### Change in volume per atom and distance to the site's neighbours for a set of point defects in crystals that contain gallium

For 9 point defects in crystals that contain gallium, the change in volume per atom and distance to the site's neighbours below were computed with PBE using ABINIT.

```
crystal    crystal structure                                           defect  change in volume (%)  mean distance to neighbours (Å)
AlGa5As5P               P3m1                                           20% Te                   6.3                           2.7358
Al2GaInP4              P-4m2                                         6.25% Bi                   2.9                           2.6524
GaInAs2                P-4m2  25% Ge, +1.5% biaxial strain in the (001) plane                   1.0                           2.5750
Al3GaS6                   R3                                          16.7% P                   2.5                           2.5402
GaN                 wurtzite                        P-doped, cell of 36 atoms                   3.6                           2.2319
AlGa2PN2                  Cm                                           25% Zn                   0.2                           2.1584
ScAl2GaN4                 Pm   25% O, +1.6% biaxial strain in the (001) plane                  −0.5                           2.0103
Al5GaN6                 P3m1                        O-doped, cell of 48 atoms                   0.8                           1.9645
Ga2PN                   P3m1                                           25% Si                  −1.4                           1.7504
```

The largest change in volume per atom belongs to AlGa5As5P with 20% Te (6.3 %), the smallest to Ga2PN with 25% Si (−1.4 %). Broadly, distance to the site's neighbours and change in volume per atom rise together, so a larger distance to the site's neighbours usually means a larger change in volume per atom. Compare GaInAs2 with 25% Ge and P-doped GaN: the distance to the site's neighbours is 2.5750 Å against 2.2319 Å, so larger for GaInAs2 with 25% Ge, but the change in volume per atom of GaInAs2 with 25% Ge, 1.0 %, is smaller than the 3.6 % of P-doped GaN. For the 5 crystals that contain nitrogen, the change in volume per atom averages 0.5 %. For the others it averages 3.2 %.